We calculated the maximum atomic spin moment and defect formation energy of 9 point defects in crystals that contain oxygen. The method was PBEsol, and the program was GPAW 26.7.0.

| crystal | crystal structure | defect | max. spin moment of an atom (μB) | defect formation energy (eV) |
|---|---|---|---|---|
| Mg3ZnO4 | C2/m | Mg vacancy (site 1 of 2), cell of 31 atoms | 0.142 | 7.532 |
| Na2SeO3 | P321 | Na vacancy (site 1 of 3), cell of 35 atoms | 0.032 | 3.773 |
| InCuSnO4 | Imma | In-on-Cu antisite, cell of 28 atoms | 0.342 | −1.623 |
| WMoO6 | P4mm | Mo vacancy, cell of 31 atoms | 1.354 | 16.633 |
| NbVO4 | P-42_1m | N interstitial, cell of 25 atoms | 1.498 | 3.156 |
| CaSeO4 | I4_1/a | Ca vacancy, cell of 23 atoms | 0.153 | 11.104 |
| BaMnO3 | P6_3/mmc | Ba vacancy (site 2 of 2), cell of 39 atoms | 2.542 | 7.818 |
| Na3SbO3 | I-43m | Na vacancy, cell of 27 atoms | 0.062 | 3.181 |
| CaTi4P6O24 | R-3 | Ti vacancy (site 1 of 2), cell of 34 atoms | 0.343 | 17.094 |

The data give no sign of a systematic connection between maximum atomic spin moment and defect formation energy. Defect energies are given for neutral defects. The reference for exchanged atoms is the pure elements.